I computed change in volume per atom and distance to the site's neighbours for 14 point defects in crystals that contain silicon with PBEsol, using VASP 6.6.1. The results are in the table.

| crystal | crystal structure | defect | change in volume (%) | mean distance to neighbours (Å) |
|---|---|---|---|---|
| SiSn | R3m | 20% Sb | 1.5 | 2.60 |
| Si3Ge9Sn4 | P3m1 | 25% In | -0.3 | 2.64 |
| Si15Ge | Amm2 | B-doped, cell of 32 atoms | -2.9 | 2.08 |
| NbSiC2 | P3m1 | 8.33% Ga | 0.8 | 2.06 |
| Si9Ge5 | Imm2 | 11.1% P | -1.0 | 2.33 |
| Ni3Si | P4/mmm | 12.5% Sb, +2% biaxial strain in the (001) plane | 1.8 | 2.55 |
| CoNi3Si8 | Pm-3m | Ru-doped, cell of 48 atoms | 0.9 | 2.39 |
| CoSi | P2_13 | 12.5% Sb | 10.9 | 2.67 |
| MgSiN2 | P3m1 | C-doped, cell of 36 atoms | 0.4 | 1.89 |
| CdCuAgSiTe4 | I-4 | Au-doped, cell of 40 atoms | -1.0 | 2.72 |
| SiGeSnN4 | Pm | Al-doped, cell of 28 atoms | 2.1 | 1.88 |
| PdPtSi2 | P2_1/m | 6.25% Al, −2% biaxial strain in the (100) plane | 0.1 | 2.60 |
| NiPt3Si4 | Pm | 25% Sb | 9.0 | 2.75 |
| Si | R-3m | Ge-doped, +1% biaxial strain in the (111) plane, cell of 32 atoms | 0.2 | 2.40 |

The distance to the site's neighbours and the change in volume per atom show no clear connection here. Si3Ge9Sn4 with 25% In and CoSi with 12.5% Sb have nearly the same distance to the site's neighbours, 2.64 Å and 2.67 Å, but clearly different changes in volume per atom: -0.3 % and 10.9 %. The change in volume per atom is largest for CoSi with 12.5% Sb, with 10.9 %, and smallest for B-doped Si15Ge, with -2.9 %.